Lattice parameter a and effective electron mass of crystals of space group I-42m that contain oxygen

The following table contains calculated values: the lattice parameter a and effective electron mass of 14 crystals of space group I-42m that contain oxygen, obtained with PBE in the unnamed plane-wave code.

| crystal | a (Å) | electron mass (mₑ) |
|---|---|---|
| Hf3TiO8 | 5.05 | 3.007 |
| Na3VO4 | 5.06 | 2.341 |
| Be3CoO4 | 4.05 | 1.149 |
| ZrHf3O8 | 5.10 | 0.884 |
| Zr3HfO8 | 5.12 | 0.847 |
| SrCaHf2O6 | 5.72 | 0.846 |
| ZrHf2SnO8 | 5.11 | 0.840 |
| LaLuAl2O6 | 5.31 | 0.746 |
| Hf3SnO8 | 5.11 | 0.654 |
| Na3BiO4 | 5.24 | 0.520 |
| Na3PO4 | 4.97 | 0.501 |
| CaBe3O4 | 4.41 | 0.479 |
| Zr2GeSnO8 | 5.05 | 0.418 |
| Be3HgO4 | 4.28 | 0.302 |

In this table, the effective electron mass and the lattice parameter a show no clear relation. Averaged over the 3 crystals that contain beryllium, the lattice parameter a is 4.25 Å. For the remaining crystals the mean is 5.17 Å.